Using GPAW with HSE06@PBE, we obtained the electron affinity, minimum direct gap and ionisation energy of 16 films with (010) faces, listed below. We used structures previously relaxed at the PBEsol level.

| crystal | crystal structure | film | electron affinity (eV) | minimum direct gap (eV) | ionisation energy (eV) |
|---|---|---|---|---|---|
| NbNO(010) | P2_1/c | 5.0 Å | 1.914 | 2.05 | 3.952 |
| SiGeO4(010) | Pc | 15.3 Å | 4.570 | 3.45 | 8.015 |
| Ag3SnP7(010) | P2_1/m | 16.5 Å | 4.845 | 0.62 | 5.456 |
| HfSnO4(010) | P2_1/c | 9.6 Å | 5.006 | 4.11 | 9.098 |
| MgZnCdO3(010) | Cm | 8.3 Å | 4.136 | 2.98 | 7.043 |
| AlGa4As4P(010) | Cm | 6.0 Å | 4.677 | 1.35 | 5.542 |
| AlGa4InAs2P4(010) | Cm | 5.9 Å | 4.891 | 0.98 | 5.604 |
| SrSO3(010) | P2_1/m | 10.5 Å | 1.378 | 5.45 | 6.830 |
| ZnCl2(010) | Pna2_1 | 7.8 Å | 3.366 | 5.28 | 8.643 |
| NaLiSb2Se4(010) | Cm | 14.3 Å | 4.355 | 0.59 | 4.931 |
| RbTlTe(010) | Pnma | 5.1 Å | 1.221 | 1.95 | 3.170 |
| HfO2(010) | P2_12_12 | 10.3 Å | 1.560 | 3.93 | 5.451 |
| CaCdS2O8(010) | Amm2 | 6.9 Å | 3.155 | 5.86 | 8.922 |
| ZnBeTeS(010) | Cm | 9.7 Å | 3.307 | 2.93 | 6.153 |
| MgZnO2(010) | – | 11 Å, Mg at the surface | 3.190 | 3.49 | 6.683 |
| GeTe2O6(010) | P2_1/c | 13.7 Å | 3.849 | 4.00 | 7.853 |

CaCdS2O8(010) shows the largest minimum direct gap in the table, at 5.86 eV, while NaLiSb2Se4(010) shows the smallest, at 0.59 eV. As a general tendency, the ionisation energy is higher in crystals whose minimum direct gap is larger. HfO2(010) and ZnBeTeS(010) go against this trend: HfO2(010) has the larger minimum direct gap of the two (3.93 eV against 2.93 eV), yet its ionisation energy is lower (5.451 eV against 6.153 eV). We see the same departure for NbNO(010) compared with Ag3SnP7(010). The minimum direct gap is larger for NbNO(010) (2.05 eV against 0.62 eV), yet the ionisation energy is lower for NbNO(010) (3.952 eV against 5.456 eV). On average, the minimum direct gap is 0.98 eV for the 3 crystals that contain phosphorus and 3.54 eV for the others. With almost equal minimum direct gaps of 3.93 eV and 4.00 eV, HfO2(010) and GeTe2O6(010) still differ clearly in ionisation energy: 5.451 eV against 7.853 eV.